The table lists the maximum gap near the Fermi level and change in volume per atom of 11 point defects in crystals that contain selenium. The values were calculated with rev-vdW-DF2 in VASP.

```
crystal      crystal structure                                                                defect  max. gap near the Fermi level (eV)  change in volume (%)
Bi2Sb2Te5Se                 Cm                                            Br-doped, cell of 30 atoms                               0.203                -0.248
ZrHf3Se8                  P2/m                                             S-doped, cell of 24 atoms                               0.318                -0.663
WMo3Te4Se4                P3m1                                            Bi-doped, cell of 48 atoms                               0.326                -0.178
Ge4TeSe2S                   Pm                                            Bi-doped, cell of 32 atoms                               0.368                 0.138
HgSe                    P3_221                                            Cl-doped, cell of 24 atoms                               0.376                -0.108
MoSe2                 P6_3/mmc  Ta-doped, +3.6% biaxial strain in the (0001) plane, cell of 24 atoms                               0.408                -0.529
GeSnSe2                 Pmc2_1                     12.5% Sb, −0.5% biaxial strain in the (001) plane                               0.443                -0.220
W2Se3S                    P3m1                                                              16.7% As                               0.518                -1.009
Ge2SeS                  Pmn2_1                                                              12.5% Cl                               0.570                -0.643
WSeS                        Pm                                                              12.5% Cl                               0.670                 0.015
WMoSe2S2                  P3m1                                            As-doped, cell of 24 atoms                               0.671                -0.841
```

No clear link between the change in volume per atom and the maximum gap near the Fermi level appears in these data. The smallest change in volume per atom is found for W2Se3S with 16.7% As, with -1.009 %. The largest is found for Bi-doped Ge4TeSe2S, with 0.138 %.